## Calculated maximum atomic spin moments for a set of crystals that contain niobium

The table below lists the maximum atomic spin moments of 10 crystals that contain niobium, calculated with r2SCAN in VASP. The crystal structures used here had been relaxed beforehand with PBE+U. The mean atomic mass depends only on the formula, so it is not a result of the calculations.

```json
[
  {"crystal": "Nb2FePbO7 (Cmc2_1)", "mean atomic mass (u)": 50.99, "max. spin moment of an atom (μB)": 3.63},
  {"crystal": "ZrNb2CoO8 (P2)", "mean atomic mass (u)": 38.66, "max. spin moment of an atom (μB)": 2.70},
  {"crystal": "ZrNb2NiO8 (P2)", "mean atomic mass (u)": 38.64, "max. spin moment of an atom (μB)": 1.70},
  {"crystal": "Nb2ZnNi3O9 (P3c1)", "mean atomic mass (u)": 38.08, "max. spin moment of an atom (μB)": 1.67},
  {"crystal": "Nb2Fe2Cu2O9 (P-3c1)", "mean atomic mass (u)": 37.91, "max. spin moment of an atom (μB)": 3.99},
  {"crystal": "NbVSeO6 (Ima2)", "mean atomic mass (u)": 35.42, "max. spin moment of an atom (μB)": 0.85},
  {"crystal": "Nb2CrFeO8 (Imm2)", "mean atomic mass (u)": 35.14, "max. spin moment of an atom (μB)": 4.12},
  {"crystal": "NbCoF7 (P2_1/m)", "mean atomic mass (u)": 31.65, "max. spin moment of an atom (μB)": 2.75},
  {"crystal": "Li2Nb2MnO7 (I4/mmm)", "mean atomic mass (u)": 30.55, "max. spin moment of an atom (μB)": 4.63},
  {"crystal": "Li2NbV3O8 (Cc)", "mean atomic mass (u)": 27.69, "max. spin moment of an atom (μB)": 1.80}
]
```

We see no consistent pattern linking maximum atomic spin moment to mean atomic mass among these crystals. At the two ends of the maximum atomic spin moment range stand Li2Nb2MnO7, at the top with 4.63 μB, and NbVSeO6, at the bottom with 0.85 μB. The 3 crystals that contain iron have a mean maximum atomic spin moment of 3.91 μB, compared with 2.30 μB for the rest.